For this exercise we take 7 point defects in crystals that contain oxygen and tabulate their gap between filled and empty levels and maximum shift of a host atom. Every value was calculated with LDA, using GPAW.

```
crystal    crystal structure                                                                       defect  gap between filled and empty levels (eV)  max. shift of a host atom (Å)
Si3GeO8                   C2                            Ge-on-Si antisite (site 2 of 2), cell of 24 atoms                                     4.308                            0.1
SiGeO4                  P2_1                                          Ge-on-Si antisite, cell of 24 atoms                                     3.808                            0.2
SiGeSn2O8               Immm                                          Ge-on-Sn antisite, cell of 24 atoms                                     1.458                            0.1
ZrHfO4                 P-4m2  Zr interstitial, −0.75% biaxial strain in the (001) plane, cell of 25 atoms                                     1.155                            0.2
Ge4SN4O                   Cm                                            Ge interstitial, cell of 31 atoms                                     0.970                            0.6
GeO2                  P3_221                                                 Ge vacancy, cell of 26 atoms                                     0.132                            0.7
NaAlH2CO5               Imma                                             F interstitial, cell of 41 atoms                                     0.000                            0.6
```

- Crystals with a larger maximum shift of a host atom tend, on the whole, to have a smaller gap between filled and empty levels.
- This does not hold for every pair. Although the maximum shift of a host atom of the Ge-on-Si antisite in SiGeO4 (0.2 Å) is larger than that of the Ge-on-Sn antisite in SiGeSn2O8 (0.1 Å), the gap between filled and empty levels of the Ge-on-Si antisite in SiGeO4 is larger: 3.808 eV against 1.458 eV.
- The 3 crystals that contain silicon have a mean gap between filled and empty levels of 3.191 eV, while the others average 0.564 eV.